The 6 crystals that contain indium in the table below were calculated with PBEsol in Quantum ESPRESSO, and for each we give the elastic constant C12, Debye temperature and density.

\begin{tabular}{lrrr}
\hline
crystal & C12 (GPa) & elastic Debye temperature (K) & density (g/cm³) \\
\hline
GaIn2N3 (P-3m1) & 149.92 & 505.1 & 8.25 \\
YInAu2 (Heusler) & 96.97 & 181.7 & 12.20 \\
In2Pt (antifluorite) & 90.04 & 203.2 & 11.01 \\
GaInN2 (P-4m2) & 62.00 & 466.0 & 6.61 \\
InCdAsS (R3m) & 43.44 & 229.9 & 5.23 \\
GaIn2As3 (I-4m2) & 27.14 & 260.0 & 5.51 \\
\hline
\end{tabular}

On the whole, the density rises with the elastic constant C12. GaIn2N3 and YInAu2 run against this pattern. GaIn2N3 has the higher elastic constant C12 (149.92 GPa vs. 96.97 GPa), and still its density, 8.25 g/cm³, is lower than the 12.20 g/cm³ found for YInAu2.